### Crystals that contain vanadium compared by maximum atomic spin moments

For 13 crystals that contain vanadium, the maximum atomic spin moments were calculated with PBE+U in GPAW, and the results are collected below. The calculations use crystal structures that had already been relaxed with another method, PBE. Unlike the other columns, the mean atomic mass is not calculated but taken from the chemical formula.

```
crystal           mean atomic mass (u)  max. spin moment of an atom (μB)
TiVO4 (P-42_1m)                     27                             1.013
HfTiV2O8 (P2)                       38                             1.019
HfVO4 (Cmmm)                        49                             1.041
VO2 (P4_2/mnm)                      28                             1.197
NbVO4 (I4_1md)                      35                             1.823
VWO4 (Cmmm)                         50                             1.836
Li3V2SbO6 (C2/m)                    28                             1.842
TaVO4 (Cmmm)                        49                             1.877
V3C2F (P-4m2)                       33                             1.954
Li3NbV3O8 (R-3m)                    26                             2.015
VO (I4/mmm)                         33                             2.507
VF2 (rutile)                        30                             2.667
VMn2BiO7 (Cm)                       44                             3.854
```

Of the crystals in the table, VMn2BiO7 has the largest maximum atomic spin moment, at 3.854 μB, while TiVO4 has the smallest, at 1.013 μB. In this table, the maximum atomic spin moment and the mean atomic mass show no clear relation to each other. The comparison of VWO4 with Li3V2SbO6 shows that a similar maximum atomic spin moment (1.836 μB and 1.842 μB) does not imply a similar mean atomic mass (50 u and 28 u).